The data set covers 10 point defects in crystals that contain zirconium. For each of them the distance to the site's neighbours and change in volume per atom were calculated in the chgnet package with CHGNet 0.3.0+D3(BJ), and the results are listed in the table.

| crystal | crystal structure | defect | mean distance to neighbours (Å) | change in volume (%) |
|---|---|---|---|---|
| ZrHf2S6 | P-3m1 | I-doped, cell of 36 atoms | 2.9023 | 1.4 |
| ZrSnSe2S2 | P3m1 | In-doped, cell of 24 atoms | 2.6835 | 0.2 |
| ZrSnS4 | P3m1 | 2.78% Sb | 2.6027 | 0.2 |
| ZrTi2S6 | P-3m1 | Sc-doped, cell of 36 atoms | 2.5305 | −0.8 |
| ZrHfO4 | Pc | 6.25% N | 2.2079 | 0.6 |
| ZrTiPb2O6 | I4mm | 8.33% F | 2.1850 | 0.1 |
| Zr2HfTiO8 | I-42m | V-doped, cell of 60 atoms | 2.1678 | −0.6 |
| BaZrO3 | cubic perovskite | Fe-doped, cell of 40 atoms | 2.0713 | −1.5 |
| ZrHfTiGeO8 | Pm | 12.5% N | 2.0491 | 1.3 |
| ZrHfSi2O8 | Cm | Nb-doped, cell of 36 atoms | 2.0272 | 4.4 |

Among the crystals listed, the largest change in volume per atom belongs to Nb-doped ZrHfSi2O8 (4.4 %) and the smallest change in volume per atom to Fe-doped BaZrO3 (−1.5 %). There is no evident connection between the distance to the site's neighbours and the change in volume per atom of the crystals listed here. The 5 crystals that contain hafnium have a mean change in volume per atom of 1.4 %, compared with −0.4 % for the rest.